### Table of Poisson's ratio, shear modulus and elastic constant C13 for crystals that contain magnesium

Calculations with MACE-MPA-0 in MACE 0.3.16 supplied the Poisson's ratio, shear modulus and elastic constant C13 of the 10 crystals that contain magnesium shown in the table.

```
crystal	structure	Poisson's ratio	shear modulus (GPa)	C13 (GPa)
MgHg3S4	P3m1	0.3642	14	33
Mg3ZnO4	R-3m	0.2537	91	74
Mg2ScCuS4	I-42m	0.3715	17	54
Mg6TeSe4S	P3m1	0.3403	16	32
SrLi2MgAsPO8	P3	0.2746	46	50
MgTeO	R3	0.4063	11	44
MgZn2Cd3O6	P31m	0.3748	28	79
MgGeSbN	P3m1	0.2867	24	22
Mg2ZnCdTe4	R3m	0.3367	13	23
SrMgCuBi2	P3m1	0.4253	6	33
```

A higher shear modulus tends to go with a lower Poisson's ratio, although not in every case. One departure from the trend concerns MgZn2Cd3O6 and Mg2ZnCdTe4. The shear modulus is 28 GPa for MgZn2Cd3O6 and 13 GPa for Mg2ZnCdTe4, while the Poisson's ratio is 0.3748 and 0.3367 respectively, so the Poisson's ratio of MgZn2Cd3O6 is higher. Of all entries, the highest Poisson's ratio belongs to SrMgCuBi2 (0.4253) and the lowest Poisson's ratio to Mg3ZnO4 (0.2537).